## Table of defect formation energy and outward shift of the neighbours: point defects in crystals that contain iridium

For 9 point defects in crystals that contain iridium, the defect formation energy and outward shift of the neighbours below were computed with MACE-MPA-0 using MACE.

```
crystal   crystal structure                                                                                      defect  defect formation energy (eV)  mean outward shift of neighbours (Å)
IrRuO4              P-42_1m                                                                Ir vacancy, cell of 23 atoms                          2.46                                   0.2
IrRu                WC type                                                         Ir-on-Ru antisite, cell of 36 atoms                          0.13                                   0.0
Ir5Ru3                 Amm2                                                  Ru vacancy (site 2 of 3), cell of 31 atoms                          1.93                                   0.0
YIr2            cubic Laves                                                                 Y vacancy, cell of 23 atoms                          3.67                                  -0.1
PaIr3                P4/mmm  Pa-on-Ir antisite (site 2 of 2), +2.4% biaxial strain in the (001) plane, cell of 32 atoms                          5.16                                   0.1
BaIr2O6               P-31m                                                                 O vacancy, cell of 26 atoms                          2.79                                  -0.2
IrGeP                Pmn2_1                                                          Ge-on-P antisite, cell of 24 atoms                          0.72                                   0.1
CoIrSiGe               P2_1                                                         Ir-on-Co antisite, cell of 32 atoms                          0.15                                   0.1
NiIrAs               P4/nmm                                                         As-on-Ir antisite, cell of 24 atoms                          0.67                                   0.0
```

The Pa-on-Ir antisite in PaIr3 has the highest defect formation energy in the table, 5.16 eV, and the Ir-on-Ru antisite in IrRu the lowest, 0.13 eV. In this table, defect formation energy and outward shift of the neighbours show no clear relation.